Table of mean nearest-neighbour distance and density for elemental crystals

The workflow computed mean nearest-neighbour distance and density for 7 elemental crystals. It used SevenNet-l3i5 as the method and SevenNet as the program. The results are collected in the following table.

<table>
<tr><th>crystal</th><th>structure</th><th>mean nearest-neighbour distance (Å)</th><th>density (g/cm³)</th></tr>
<tr><td>K</td><td>fcc</td><td>4.7337</td><td>0.866</td></tr>
<tr><td>Na</td><td>hcp</td><td>3.7113</td><td>1.034</td></tr>
<tr><td>La</td><td>bcc</td><td>3.6517</td><td>6.153</td></tr>
<tr><td>Sn</td><td>I4/mmm</td><td>3.3291</td><td>7.012</td></tr>
<tr><td>Sn</td><td>Pm-3m</td><td>3.0909</td><td>6.675</td></tr>
<tr><td>Ag</td><td>hcp</td><td>2.9434</td><td>9.920</td></tr>
<tr><td>Fe</td><td>bcc</td><td>2.4617</td><td>8.075</td></tr>
</table>

Of all crystals in the table, K has the largest mean nearest-neighbour distance, with 4.7337 Å. Fe has the smallest, with 2.4617 Å. In this table, a larger mean nearest-neighbour distance tends to go with a lower density. The tendency has exceptions. The tendency does not hold for every pair. For Sn (I4/mmm), the mean nearest-neighbour distance is larger than for Sn (Pm-3m) (3.3291 Å and 3.0909 Å), but the density is higher (7.012 g/cm³ and 6.675 g/cm³). Compare Na with La. Their mean nearest-neighbour distance values, 3.7113 Å and 3.6517 Å, are nearly the same. Their density values, 1.034 g/cm³ and 6.153 g/cm³, are clearly different.